### Fluorine vacancies: maximum shift of a host atom, gap between filled and empty levels and defect formation energy

Below are 15 fluorine vacancies. For each, the table gives maximum shift of a host atom, gap between filled and empty levels and defect formation energy, calculated with PBEsol in Quantum ESPRESSO 7.5.

```
crystal,crystal structure,defect,max. shift of a host atom (Å),gap between filled and empty levels (eV),defect formation energy (eV)
CsBrF4,Immm,"F vacancy (site 1 of 3), cell of 23 atoms",0.17,0.951,2.553
BaPbF6,R-3m,"F vacancy, +1.6% biaxial strain in the (0001) plane, cell of 23 atoms",0.36,0.195,2.819
Rb4TiPtF12,P-3m1,"F vacancy (5-fold site), cell of 35 atoms",0.32,0.945,3.492
Pb2BrClF2,P4mm,"F vacancy, cell of 23 atoms",0.07,0.033,4.839
K2GeF6,P-3m1,"F vacancy, cell of 26 atoms",0.20,0.792,4.925
CaCdF4,R-3m,"F vacancy (next to 3 Ca and 1 Cd), cell of 23 atoms",0.27,0.000,5.210
Ba3CdF8,Pm,"F vacancy (site 6 of 8), cell of 23 atoms",0.73,0.000,5.591
CsKF2,P4/mmm,"F vacancy (next to 4 Cs and 2 K), cell of 31 atoms",0.21,0.000,5.978
CsF,rock salt,"F vacancy, cell of 31 atoms",0.10,0.123,5.994
Li4NF,I4_1/a,"F vacancy, cell of 23 atoms",0.05,0.000,6.203
LaOF,P4/nmm,"F vacancy, cell of 23 atoms",0.04,0.668,6.438
BaLiF3,cubic perovskite,"F vacancy, cell of 39 atoms",0.06,0.654,6.540
CaF2,fluorite,"F vacancy, cell of 23 atoms",0.02,0.699,6.637
AlF3,R-3c,"F vacancy, cell of 31 atoms",0.08,1.236,6.841
LiF,I4/mmm,"F vacancy, −1.6% biaxial strain in the (001) plane, cell of 31 atoms",0.05,1.613,7.049
```

The F vacancy in Ba3CdF8 has the largest maximum shift of a host atom in the table, at 0.73 Å. The F vacancy in CaF2 has the smallest maximum shift of a host atom, at 0.02 Å. Crystals with a larger maximum shift of a host atom mostly have a lower defect formation energy. The trend is not strict. Take the F vacancy in Ba3CdF8 and the F vacancy in CsBrF4. The F vacancy in Ba3CdF8 has the larger maximum shift of a host atom, 0.73 Å against 0.17 Å. But its defect formation energy is higher, 5.591 eV against 2.553 eV. Another case goes against the trend. Compare the F vacancy in CsKF2 with the F vacancy in Pb2BrClF2. For maximum shift of a host atom, the F vacancy in CsKF2 leads with 0.21 Å, while the F vacancy in Pb2BrClF2 has 0.07 Å. For defect formation energy, the order does not follow: the F vacancy in CsKF2 has 5.978 eV, the F vacancy in Pb2BrClF2 has 4.839 eV, so the value for the F vacancy in CsKF2 is higher. Split the table in two. The 3 crystals that contain barium average 0.38 Å in maximum shift of a host atom, the others 0.13 Å.

The defects are neutral. Their energies are for atoms exchanged with the pure elements.